# Calculated net spin moments per atom for crystals of space group I-4m2

The table lists the net spin moments per atom of 7 crystals of space group I-4m2, calculated with PBE in CP2K. The mean atomic mass follows from the formula of each crystal and therefore does not depend on the calculations.

| crystal | mean atomic mass (u) | net moment per atom (μB) |
|---|---|---|
| MnSe | 67 | 0.00 |
| Li2InFeSe4 | 63 | 0.00 |
| TiTaO4 | 49 | 0.13 |
| FePdB2 | 46 | 0.26 |
| Li2InFeS4 | 39 | 0.00 |
| NbMnO4 | 35 | 0.66 |
| NbCrO4 | 35 | 0.50 |

There is a general tendency for the net spin moment per atom to be smaller where the mean atomic mass is higher. The tendency does not hold for TiTaO4 and Li2InFeS4. The mean atomic mass of TiTaO4, 49 u, is higher than that of Li2InFeS4, 39 u, but its net spin moment per atom, 0.13 μB, is larger than the 0.00 μB of Li2InFeS4. Of the crystals in the table, 3 contain oxygen. Their mean net spin moment per atom is 0.43 μB, against 0.07 μB for the remaining crystals.